**Calculated maximum gap near the Fermi level and maximum atomic spin moment of point defects in crystals that contain oxygen**

The table below lists the maximum gap near the Fermi level and maximum atomic spin moment of 10 point defects in crystals that contain oxygen, calculated with PBEsol in VASP 6.6.1.

```
crystal     crystal structure                                      defect  max. gap near the Fermi level (eV)  max. spin moment of an atom (μB)
AlGaCu2O4               P-3m1                  Cd-doped, cell of 32 atoms                                 1.3                              0.09
Si2GeSnO8                  C2                  Sb-doped, cell of 48 atoms                                 1.8                              0.21
SiGeN2O                  P2_1                                     16.7% B                                 3.5                              0.25
Si3Bi4O12               I-43d         Si-on-Bi antisite, cell of 38 atoms                                 1.6                              0.32
Mg2Al3GaO8                 Cm  Al vacancy (4-fold site), cell of 55 atoms                                 4.2                              0.40
MgGeO3                    R-3                Ge vacancy, cell of 39 atoms                                 3.2                              0.49
KBe2BO3F2                 R32                   S-doped, cell of 36 atoms                                 4.2                              0.50
Al2O3                    Pbcn                  Ce-doped, cell of 40 atoms                                 4.6                              0.93
TiMnO3                    R3c                  Mg-doped, cell of 40 atoms                                 0.8                              4.19
MnCr2O4                I4_1md                   S-doped, cell of 28 atoms                                 0.8                              4.22
```

In this table, the maximum gap near the Fermi level and the maximum atomic spin moment show no clear relation to each other.